Density and mean nearest-neighbour distance for a set of elemental crystals

The density and mean nearest-neighbour distance listed here for 11 elemental crystals are calculated values (MACE-MPA-0, MACE).

```
crystal        density (g/cm³)  mean nearest-neighbour distance (Å)
Ru (P6_3/mmc)           12.030                                2.687
Pd (Cmcm)               10.914                                2.674
Mo (I4/mmm)              9.988                                2.636
Ag (I4/mmm)              9.809                                2.876
Nb (fcc)                 8.224                                2.982
Nb (hcp)                 8.206                                2.861
Nd (P6_3/mmc)            6.756                                3.679
Zr (bcc)                 6.496                                3.117
Y (hcp)                  4.551                                3.530
Mg (R-3m)                1.770                                3.176
Li (hcp)                 0.577                                3.037
```

Sorting by mean nearest-neighbour distance roughly reverses the order by density, with lower densities mostly among crystals of larger mean nearest-neighbour distance. Not every pair fits. Although the mean nearest-neighbour distance of Nd is larger than that of Li (3.679 Å, 3.037 Å), its density, 6.756 g/cm³, is higher than the 0.577 g/cm³ of Li. The mean nearest-neighbour distance is largest for Nd (3.679 Å) and smallest for Mo (2.636 Å).